The following table summarizes the shear modulus and formation energy calculated for 8 crystals that contain lanthanum, where every calculation used MACE-MPA-0 in MACE 0.3.16.

| crystal | structure | shear modulus (GPa) | formation energy (eV/atom) |
|---|---|---|---|
| KLaRu2S6 | P4/mmm | 12.7 | -0.76 |
| La2Zn3Pt3 | Amm2 | 23.0 | -0.70 |
| LaAlPt2Si | P4/nmm | 26.9 | -1.12 |
| La3MgO | Pm-3m | 27.6 | -1.24 |
| LaAuO2 | Pnnm | 28.3 | -2.17 |
| La3GaN4 | Pm-3m | 49.0 | -0.82 |
| LaY5Nb2O14 | C2/m | 69.6 | -3.45 |
| LaNd3Zr4O14 | R-3m | 85.0 | -3.59 |

The highest shear modulus in the table is found for LaNd3Zr4O14, at 85.0 GPa, and the lowest for KLaRu2S6, at 12.7 GPa. The shear modulus tends to decrease as the formation energy increases, so that crystals whose formation energy is higher mostly show a lower shear modulus.

This trend does not hold for every pair, however. Of La3GaN4 and La3MgO, La3GaN4 has the higher formation energy (-0.82 eV/atom against -1.24 eV/atom), yet its shear modulus (49.0 GPa) is higher than that of La3MgO (27.6 GPa). For the 4 crystals that contain oxygen, the mean shear modulus amounts to 52.6 GPa, whereas the other crystals have a mean of 27.9 GPa.

These calculations do not establish that all of the crystals can be made. Some of them exist only on paper.